For 13 crystals of space group R3m that contain sulfur, the elastic constants C33 were calculated with Stillinger-Weber using LAMMPS, and the values are given below. The mean atomic mass is included for reference and follows from the formula rather than from the calculations.

| crystal | mean atomic mass (u) | C33 (GPa) |
|---|---|---|
| Zn4TeSeS2 | 66.5 | 132.0 |
| Zn2Cd2HgS5 | 71.6 | 130.5 |
| Zn7Se2S5 | 55.4 | 128.3 |
| Zn2TeS | 72.6 | 123.1 |
| Zn3Cd2Te2S3 | 77.2 | 117.0 |
| Cd7Se2S5 | 78.9 | 116.3 |
| Zn3Hg2Se3S2 | 89.8 | 112.3 |
| Cd8TeSe4S3 | 89.9 | 104.0 |
| Zn2Hg2TeSe2S | 106.2 | 103.5 |
| ZnHgTeS | 106.4 | 102.0 |
| Hg7Se2S5 | 123.0 | 99.2 |
| Hg5Se2S3 | 125.7 | 96.1 |
| Hg5TeSeS3 | 130.6 | 91.5 |

The elastic constant C33 ranges from 91.5 GPa for Hg5TeSeS3 to 132.0 GPa for Zn4TeSeS2. Crystals with a higher mean atomic mass tend to have a lower elastic constant C33. Against the trend, a higher mean atomic mass is found for Zn4TeSeS2 than for Zn7Se2S5 (66.5 u and 55.4 u), whereas the elastic constant C33 of Zn4TeSeS2 is higher: 132.0 GPa, compared with 128.3 GPa. The elastic constant C33 is seen to fall at every step of the series Zn7Se2S5 128.3 GPa, Cd7Se2S5 116.3 GPa, Hg7Se2S5 99.2 GPa, in which a single element is replaced by the next one down its group. For the 8 entries that contain zinc, the mean elastic constant C33 comes to 118.6 GPa. The other entries give a mean of 101.4 GPa.